### Crystals of space group I-43d that contain antimony: density and lattice parameter a

This entry collects the density and lattice parameter a of 6 crystals of space group I-43d that contain antimony. The values are results of PBEsol calculations performed with VASP. Unlike the other columns, the mean atomic mass requires no calculation, being fixed by the formula.

| crystal | mean atomic mass (u) | density (g/cm³) | a (Å) |
|---|---|---|---|
| Ba4Sb3 | 130.66 | 5.517 | 10.326 |
| Si3Sb4O12 | 40.17 | 4.754 | 10.217 |
| La3Pt3Sb4 | 148.90 | 10.119 | 9.924 |
| Y3Au3Sb4 | 134.47 | 9.498 | 9.797 |
| La4Sb3 | 131.56 | 6.984 | 9.568 |
| Ge3Sb4 | 100.70 | 7.139 | 8.688 |

- The values of density lie between 4.754 g/cm³, found for Si3Sb4O12, and 10.119 g/cm³, found for La3Pt3Sb4.
- The mean atomic mass generally increases with the density. Where the density is higher, the mean atomic mass is for the most part higher too.
- An exception is found in Ge3Sb4 and Ba4Sb3. The density of Ge3Sb4 is higher (7.139 g/cm³ against 5.517 g/cm³), but its mean atomic mass, at 100.70 u, is lower than that of Ba4Sb3, at 130.66 u.
- The lower density of Ba4Sb3 compared with Ge3Sb4 follows from its volume per atom. At 39.32 Å³ against 23.42 Å³, this outweighs the heavier atoms of Ba4Sb3.